Crystals that contain iodine, elastic constant C11 and bulk modulus from calculation

The elastic constant C11 and bulk modulus of 9 crystals that contain iodine were calculated with PBE+D3(BJ) in GPAW 26.7.0 and are tabulated below.

```
crystal	C11 (GPa)	bulk modulus (GPa)
KI (rock salt)	33.7	13
HgIBr (P-4m2)	31.0	15
MgHgI4 (P-4m2)	30.3	13
BiI3 (P-31m)	24.7	11
NiICl (R3m)	81.5	28
ZrPI (P3m1)	95.3	33
Be2SbI (P3m1)	98.0	29
CdI2 (R-3m)	42.8	18
RhAsI (P3m1)	115.0	58
```

The elastic constant C11 broadly follows the bulk modulus: crystals whose bulk modulus is higher mostly have a higher elastic constant C11. Although the bulk modulus of HgIBr is higher than that of KI (15 GPa against 13 GPa), its elastic constant C11 is lower (31.0 GPa against 33.7 GPa).